# Calculated net spin moment per atom and density of states near the Fermi level for crystals that contain neodymium

The table lists the net spin moment per atom and density of states near the Fermi level of 9 crystals that contain neodymium, calculated with r2SCAN in VASP 6.6.1. The crystal structures had been relaxed with PBE before these calculations. The mean atomic mass in the table is not a calculated result but follows directly from the formula.

```json
[
  {"crystal": "NdFeSi (P4/nmm)", "net moment per atom (μB)": 1.713, "DOS within 0.2 eV of the Fermi level (states/eV per atom)": 2.31, "mean atomic mass (u)": 76.1},
  {"crystal": "NdFeO3 (cubic perovskite)", "net moment per atom (μB)": 1.468, "DOS within 0.2 eV of the Fermi level (states/eV per atom)": 1.44, "mean atomic mass (u)": 49.6},
  {"crystal": "Sr2NdIn (Heusler)", "net moment per atom (μB)": 1.244, "DOS within 0.2 eV of the Fermi level (states/eV per atom)": 3.88, "mean atomic mass (u)": 108.6},
  {"crystal": "Ca2NdIn (Heusler)", "net moment per atom (μB)": 1.242, "DOS within 0.2 eV of the Fermi level (states/eV per atom)": 3.58, "mean atomic mass (u)": 84.8},
  {"crystal": "Ba2NdIn (Heusler)", "net moment per atom (μB)": 1.196, "DOS within 0.2 eV of the Fermi level (states/eV per atom)": 2.01, "mean atomic mass (u)": 133.4},
  {"crystal": "NdGaGe (P-6m2)", "net moment per atom (μB)": 1.167, "DOS within 0.2 eV of the Fermi level (states/eV per atom)": 1.08, "mean atomic mass (u)": 95.5},
  {"crystal": "NdSiGe (Imma)", "net moment per atom (μB)": 1.151, "DOS within 0.2 eV of the Fermi level (states/eV per atom)": 0.90, "mean atomic mass (u)": 81.7},
  {"crystal": "LaNdCrGa6 (F-43m)", "net moment per atom (μB)": 0.634, "DOS within 0.2 eV of the Fermi level (states/eV per atom)": 0.69, "mean atomic mass (u)": 83.7},
  {"crystal": "LaNdCuO4 (I4mm)", "net moment per atom (μB)": 0.400, "DOS within 0.2 eV of the Fermi level (states/eV per atom)": 0.75, "mean atomic mass (u)": 58.7}
]
```

Among these crystals, the net spin moment per atom is largest for NdFeSi (1.713 μB) and smallest for LaNdCuO4 (0.400 μB). Crystals with a larger net spin moment per atom mostly have a higher density of states near the Fermi level as well. An exception is NdFeSi, whose net spin moment per atom of 1.713 μB is larger than that of Sr2NdIn (1.244 μB), while its density of states near the Fermi level, 2.31 states/eV per atom, is lower than that of Sr2NdIn, 3.88 states/eV per atom. The net spin moment per atom does not change in one direction along the series Ca2NdIn 1.242 μB, Sr2NdIn 1.244 μB, Ba2NdIn 1.196 μB, although only one element moves down its group.